**Calculation of band gaps for crystals that contain selenium**

In the table, calculated values of the band gaps are given for 8 crystals that contain selenium. The calculations were performed with PySCF 2.15.1 at the HSE06 level. The calculations were based on structures relaxed in advance with r2SCAN+rVV10. Unlike the other quantities, the mean atomic mass follows from the composition alone and was not obtained from the calculations.

\begin{tabular}{lrrr}
\hline
crystal & structure & mean atomic mass (u) & band gap (eV) \\
\hline
Sn2TeSe & Pmn2\_1 & 111.00 & 0.80 \\
GeSn3Se4 & Cmc2\_1 & 93.08 & 1.27 \\
Ge4TeSe2S & Pm & 76.02 & 1.17 \\
Ge5Sn3Se8 & Cm & 84.44 & 1.30 \\
Ge7SnSe8 & Cm & 78.68 & 1.38 \\
SnPbSe2 & Amm2 & 120.96 & 0.79 \\
Ge2TeSe & Pmn2\_1 & 87.96 & 0.84 \\
GeSe & Pnma & 75.80 & 1.40 \\
\hline
\end{tabular}

Crystals with a larger band gap tend to have a lower mean atomic mass. Ge5Sn3Se8 goes against this: its band gap is larger than that of Ge4TeSe2S (1.30 eV against 1.17 eV), yet its mean atomic mass is higher (84.44 u against 76.02 u). A mean band gap of 0.94 eV is obtained for the 3 crystals that contain tellurium, compared with 1.23 eV for the rest. The extremes of the band gap are given by GeSe with 1.40 eV at the upper end and by SnPbSe2 with 0.79 eV at the lower end.